# Computed values of density of states near the Fermi level and change in volume per atom for point defects in crystals that contain tin

The following values of density of states near the Fermi level and change in volume per atom were computed for 6 point defects in crystals that contain tin. All calculations were performed with r2SCAN in VASP 6.6.1.

| crystal | crystal structure | defect | DOS within 0.4 eV of the Fermi level (states/eV per atom) | change in volume (%) |
|---|---|---|---|---|
| Ge3Sn | P3m1 | 16.7% P | 0.168 | −2.050 |
| MgSnSb2 | R3m | 14.3% Cu | 0.229 | −2.320 |
| Cu2AuSn | Amm2 | 6.25% Li | 0.281 | −0.261 |
| LiMgPtSn | F-43m | Zn-doped, cell of 32 atoms | 0.239 | −0.662 |
| CuPd2Sn | P4/mmm | 12.5% Pb | 0.402 | 0.793 |
| SnSb | rock salt | Bi-doped, cell of 32 atoms | 0.431 | 0.834 |

The largest change in volume per atom in the table is found for Bi-doped SnSb, at 0.834 %, and the smallest change in volume per atom for MgSnSb2 with 14.3% Cu, at −2.320 %. The density of states near the Fermi level and the change in volume per atom are seen to rise together in most cases, so that crystals with a higher density of states near the Fermi level tend to show a larger change in volume per atom. If MgSnSb2 with 14.3% Cu is compared with Ge3Sn with 16.7% P, the tendency is seen to be reversed. The density of states near the Fermi level of MgSnSb2 with 14.3% Cu (0.229 states/eV per atom) is higher than that of Ge3Sn with 16.7% P (0.168 states/eV per atom), whereas its change in volume per atom (−2.320 %) is smaller than that of Ge3Sn with 16.7% P (−2.050 %).